This section reports maximum atomic spin moment and degree of spin polarisation near the Fermi level of 12 crystals that contain boron, computed with LDA in Quantum ESPRESSO. All calculations used geometries relaxed beforehand with PBE. Unlike the other columns, the mean atomic mass is obtained from the formula and not computed.

| crystal | mean atomic mass (u) | max. spin moment of an atom (μB) | degree of spin polarisation (%) |
|---|---|---|---|
| FePt3B2 (Fmm2) | 110.45 | 2.4 | 47.2 |
| MnCrB8 (P2/m) | 19.34 | 0.4 | 28.8 |
| Mn2AlB2 (Cmmm) | 31.70 | 0.3 | 18.3 |
| FeNi3B2 (Fmm2) | 42.26 | 1.6 | 27.8 |
| MnMoB2 (I4_1md) | 43.13 | 1.6 | 12.4 |
| MnCoB2 (Amm2) | 33.87 | 1.1 | 11.7 |
| MnWB8 (P2/m) | 32.53 | 0.5 | 23.0 |
| AlFe2B2 (Cmmm) | 32.06 | 1.2 | 10.5 |
| FeMoB2 (I4_1md) | 43.35 | 1.6 | 31.2 |
| FeCoB2 (Amm2) | 34.10 | 0.8 | 34.4 |
| FeNiB2 (I-4m2) | 34.04 | 0.9 | 53.2 |
| FeCoB2 (Pmn2_1) | 34.10 | 1.1 | 66.7 |

The mean atomic mass and the maximum atomic spin moment broadly rise together: a higher mean atomic mass usually comes with a larger maximum atomic spin moment. The tendency does not hold for FeCoB2 (Amm2) compared with AlFe2B2. With a higher mean atomic mass (34.10 u, against 32.06 u for AlFe2B2), FeCoB2 (Amm2) has a smaller maximum atomic spin moment, 0.8 μB against 1.2 μB.

At the upper end of the maximum atomic spin moment range is FePt3B2 with 2.4 μB. At the lower end is Mn2AlB2 with 0.3 μB. Averaged over the 7 crystals that contain iron, the maximum atomic spin moment is 1.4 μB, against 0.8 μB for the remaining crystals.